SIESTA calculations at the PBE+U level gave the mean nearest-neighbour distance and band gap of 7 crystals that contain selenium shown in the table. The mean atomic mass depends only on the formula and is therefore not a calculated result.

```
crystal             mean nearest-neighbour distance (Å)  mean atomic mass (u)  band gap (eV)
Mg2CrSeO8 (Amm2)                                 1.7460                    26           2.60
MgSeO4 (Cmcm)                                    1.7736                    28           2.21
CuSeO4 (Cmcm)                                    1.7677                    34           0.25
LiCoSeO (R3m)                                    2.1390                    40           1.26
CdSeO4 (Cmcm)                                    1.8204                    43           1.40
NbVSe5 (Pmn2_1)                                  2.4458                    77           0.00
ZrHf2TiSe8 (P-42m)                               2.6334                    94           0.41
```

There is a tendency for the band gap to be smaller in crystals whose mean atomic mass is higher. One exception is CdSeO4. Its mean atomic mass is higher than that of CuSeO4 (43 u against 34 u), but its band gap, 1.40 eV, is larger than that of CuSeO4, 0.25 eV. The largest band gap in the table is that of Mg2CrSeO8, 2.60 eV, and the smallest is that of NbVSe5, 0.00 eV.